Maximum atomic spin moment and change in volume per atom across point defects in crystals that contain iron

Below are the maximum atomic spin moment and change in volume per atom of 10 point defects in crystals that contain iron, each calculated with rev-vdW-DF2 using VASP.

| crystal | crystal structure | defect | max. spin moment of an atom (μB) | change in volume (%) |
|---|---|---|---|---|
| Fe2AsCl | P4mm | 12.5% S | 2.27 | −0.96 |
| FeCuSe2 | P4/nmm | 25% Co | 1.68 | 0.10 |
| NbFeSe4 | P-6m2 | Ni-doped, cell of 24 atoms | 1.57 | 0.15 |
| FeI2 | CdI2 type | Ag-doped, cell of 24 atoms | 3.40 | 1.61 |
| FeTe | Cmme | In-doped, −2.4% biaxial strain in the (001) plane, cell of 32 atoms | 2.05 | 1.66 |
| Fe2AsI | P4mm | 25% Sn | 2.27 | 2.16 |
| Fe3Co | P4/mmm | 25% Pd | 2.62 | 3.38 |
| FePS3 | C2/m | 16.7% Cl | 3.06 | 3.63 |
| FeBr2 | CdI2 type | 25% Ag | 3.56 | 4.36 |
| VFeN2Cl2 | P-6m2 | 12.5% S | 3.39 | 5.29 |

The maximum atomic spin moment and the change in volume per atom tend to rise together in this table. Ag-doped FeI2 and Fe3Co with 25% Pd do not fit the tendency. With 3.40 μB against 2.62 μB, Ag-doped FeI2 has the larger maximum atomic spin moment, while its change in volume per atom of 1.61 % is smaller than the 3.38 % of Fe3Co with 25% Pd. VFeN2Cl2 with 12.5% S has the largest change in volume per atom here (5.29 %), while Fe2AsCl with 12.5% S has the smallest (−0.96 %).